The rows hold 8 crystals of three elements. Their mean nearest-neighbour distance and density are calculated values, obtained with SevenNet-l3i5 in SevenNet.

\begin{tabular}{lrrr}
\hline
crystal & structure & mean nearest-neighbour distance (Å) & density (g/cm³) \\
\hline
Ti4Co5Pt & P4/mmm & 2.5417 & 8.565 \\
CuPtS2 & P4/mmm & 2.4790 & 8.422 \\
Hf3TiO8 & C222 & 2.0192 & 7.263 \\
YNi2P2 & I4/mmm & 2.4134 & 6.314 \\
CoRu2Si6 & P-3m1 & 2.3592 & 5.614 \\
In3Sb2As & Imm2 & 2.7601 & 5.368 \\
MgZnO2 & C2/m & 2.1364 & 5.090 \\
Li2AlPd & F-43m & 2.6472 & 4.282 \\
\hline
\end{tabular}

In this table the density neither rises nor falls with the mean nearest-neighbour distance in any clear way. The density of Ti4Co5Pt is the highest here, at 8.565 g/cm³. That of Li2AlPd is the lowest, at 4.282 g/cm³.